The table below lists the electron–phonon coupling constant and basal-plane phonon-limited resistivity at 300 K of 8 crystals of space group P6_3/mmc, calculated at the PBEsol level with the unnamed code.

| crystal | electron–phonon coupling λ | basal-plane phonon-limited resistivity at 300 K (μΩ cm) |
|---|---|---|
| HfTaN2 | 1.265 | 56 |
| Zr2InN | 0.331 | 28 |
| Zr2GaC | 0.334 | 18 |
| Ta2GaC | 0.394 | 14 |
| Hf2GaC | 0.252 | 13 |
| VRh3 | 0.277 | 12 |
| Ti2GaC | 0.175 | 10 |
| Ag3Au | 0.167 | 3 |

The basal-plane phonon-limited resistivity at 300 K ranges from 3 μΩ cm for Ag3Au to 56 μΩ cm for HfTaN2. In general, a larger electron–phonon coupling constant goes along with a higher basal-plane phonon-limited resistivity at 300 K in this set. This trend does not hold for every pair, however. Of Ta2GaC and Zr2InN, Ta2GaC has the larger electron–phonon coupling constant (0.394 against 0.331), yet its basal-plane phonon-limited resistivity at 300 K (14 μΩ cm) is lower than that of Zr2InN (28 μΩ cm).